Below are 19 crystals that contain tellurium. For each, the table gives density and mean nearest-neighbour distance as calculated with MACE-MPA-0 in MACE.

```
crystal       structure  density (g/cm³)  mean nearest-neighbour distance (Å)
Mg4TeS3              Pm              2.6                                 2.52
Rb5AgTe3          P-62m              3.4                                 3.29
Mg2TeSe             R3m              3.5                                 2.66
Mg2Zn2Te3Se         R3m              4.3                                 2.67
Li2Fe3TeO8       P6_3mc              4.6                                 1.98
Ba3SrTe4          Pm-3m              4.9                                 3.50
Y6TeO12             R-3              5.3                                 2.12
BaZnTeSe            R3m              5.5                                 2.96
Cr2TeO6        P4_2/mnm              5.6                                 1.96
GaIn3Te2Se2        F222              5.6                                 2.91
Ge2BiSbTeSe4         Cm              5.7                                 2.67
InTe             I4/mcm              5.9                                 3.06
Sn5Te2Se3          R-3m              6.1                                 3.07
CuHgTeS           P-4m2              6.7                                 2.48
CdHg3Te2Se2        Cmm2              6.9                                 2.76
Pb4TeS3            C2/m              7.5                                 3.04
FeCoTe2            Imm2              8.5                                 2.61
Hg2TeSe            Amm2              8.7                                 2.79
Hg3PbTe4          Pm-3m              8.7                                 3.15
```

No clear trend connects mean nearest-neighbour distance with density for these crystals. The mean nearest-neighbour distance is almost equal for Mg2TeSe (2.66 Å) and FeCoTe2 (2.61 Å). The density is not: 3.5 g/cm³ against 8.5 g/cm³. The mean density is 3.5 g/cm³ over the 3 crystals that contain magnesium. Over the others it is 6.2 g/cm³.